## Point defects in crystals that contain nitrogen compared by outward shift of the neighbours and defect formation energy

For 8 point defects in crystals that contain nitrogen, the table gives the outward shift of the neighbours and defect formation energy that PBE calculations in Quantum ESPRESSO yield.

```json
[
  {"crystal": "Ti6AlTlN2", "crystal structure": "Fm-3m", "defect": "Al vacancy, cell of 39 atoms", "mean outward shift of neighbours (Å)": 0.1, "defect formation energy (eV)": 2.59},
  {"crystal": "Al5GaN6", "crystal structure": "Cm", "defect": "N vacancy (site 4 of 6), cell of 23 atoms", "mean outward shift of neighbours (Å)": -0.1, "defect formation energy (eV)": 4.22},
  {"crystal": "WMoN2", "crystal structure": "P3m1", "defect": "Mo vacancy (site 1 of 2), −2% biaxial strain in the (0001) plane, cell of 31 atoms", "mean outward shift of neighbours (Å)": 0.0, "defect formation energy (eV)": 0.19},
  {"crystal": "YScAlN3", "crystal structure": "P3m1", "defect": "Sc vacancy, cell of 23 atoms", "mean outward shift of neighbours (Å)": 0.1, "defect formation energy (eV)": 9.19},
  {"crystal": "SiGe5N8", "crystal structure": "F-43m", "defect": "N vacancy (next to 3 Ge and 1 Si), cell of 27 atoms", "mean outward shift of neighbours (Å)": 0.0, "defect formation energy (eV)": 3.02},
  {"crystal": "HfNbN2", "crystal structure": "P-6m2", "defect": "Hf vacancy, cell of 35 atoms", "mean outward shift of neighbours (Å)": 0.1, "defect formation energy (eV)": 1.27},
  {"crystal": "GaIn3N4", "crystal structure": "Pm", "defect": "In-on-Ga antisite, cell of 32 atoms", "mean outward shift of neighbours (Å)": 0.2, "defect formation energy (eV)": 0.84},
  {"crystal": "ZrN", "crystal structure": "I4/mmm", "defect": "N vacancy, −0.75% biaxial strain in the (001) plane, cell of 31 atoms", "mean outward shift of neighbours (Å)": 0.0, "defect formation energy (eV)": -0.37}
]
```

The lowest defect formation energy belongs to the N vacancy in ZrN (-0.37 eV), the highest defect formation energy to the Sc vacancy in YScAlN3 (9.19 eV). We find no clear pattern between the defect formation energy and the outward shift of the neighbours in these crystals. The mean defect formation energy is 5.33 eV among the 3 crystals that contain aluminium, compared with 0.99 eV among the others. Neutral defects are considered throughout, and the energies use the pure elements as the reservoir for exchanged atoms.